# Exercise: mean nearest-neighbour distance, maximum atomic spin moment, density and formation energy for a set of crystals that contain hafnium

The mean nearest-neighbour distance, maximum atomic spin moment, density and formation energy of 10 crystals that contain hafnium appear in the table that follows. They come from calculations with PBEsol, carried out in VASP.

```
crystal    structure  mean nearest-neighbour distance (Å)  max. spin moment of an atom (μB)  density (g/cm³)  formation energy (eV/atom)
NaHf2FeO6       Amm2                                 2.01                               3.9              6.6                     -2.5051
HfCrAgS4        P2/m                                 2.46                               2.8              5.7                     -0.9462
Li2HfVO4      P4/mmm                                 2.03                               1.7              7.0                     -2.5587
HfNiBi2O6         R3                                 2.10                               1.6              9.6                     -1.8197
HfVSe4          Cmmm                                 2.50                               1.3              6.6                     -0.8174
HfTi2VO8        P422                                 1.91                               1.0              6.5                     -2.9656
KHf2TiO6        Amm2                                 2.05                               0.9              6.6                     -2.9726
HfV7N8          P2/m                                 2.01                               0.5              7.6                     -1.2771
Hf6NbVN8        P2/m                                 2.20                               0.4             12.6                     -1.7730
HfVSiC           R3m                                 2.23                               0.3              8.4                     -0.5557
```

As a general tendency, where the formation energy is higher, the mean nearest-neighbour distance is larger too. This does not hold for every pair. Although the formation energy of NaHf2FeO6 (-2.5051 eV/atom) is higher than that of KHf2TiO6 (-2.9726 eV/atom), the mean nearest-neighbour distance of NaHf2FeO6 is smaller: 2.01 Å against 2.05 Å. At one end of the range of mean nearest-neighbour distances stands HfVSe4, with 2.50 Å. At the other end is HfTi2VO8, with 1.91 Å. Calculations of this sort leave open whether all of these crystals can be made. Some of them exist only on paper.